Results for crystals of space group P3m1: maximum zone-centre phonon frequency without LO shift, minimum direct gap and elastic constant C11

For 7 crystals of space group P3m1, the following table gives the maximum zone-centre phonon frequency without LO shift, minimum direct gap and elastic constant C11 as calculated with PBEsol in Quantum ESPRESSO 7.5. Unlike the other values, the mean atomic mass follows from the formula and requires no calculation.

| crystal | mean atomic mass (u) | max. phonon at Γ, no LO shift (cm⁻¹) | minimum direct gap (eV) | C11 (GPa) |
|---|---|---|---|---|
| MgCdHgSe3 | 96 | 279 | 0.18 | 75.8 |
| ZnBeCdTe3 | 95 | 467 | 1.15 | 78.2 |
| ZnBeTe2 | 82 | 466 | 1.82 | 96.1 |
| SrGaSnH | 69 | 1192 | 0.61 | 117.5 |
| AlGaTlP3 | 66 | 433 | 0.50 | 131.9 |
| MgZn3TeS3 | 56 | 362 | 0.30 | 98.1 |
| ZrGeC2 | 47 | 668 | 1.18 | 252.4 |

The table shows a general tendency for the elastic constant C11 to decrease as the mean atomic mass increases, although not in every case. An exception is SrGaSnH: its mean atomic mass of 69 u is higher than that of MgZn3TeS3 (56 u), while its elastic constant C11 of 117.5 GPa is higher than that of MgZn3TeS3 (98.1 GPa). For the crystals that contain tellurium, 3 in number, the mean elastic constant C11 is 90.8 GPa, while the remaining crystals average 144.4 GPa. The elastic constant C11 is highest for ZrGeC2, at 252.4 GPa, and lowest for MgCdHgSe3, at 75.8 GPa.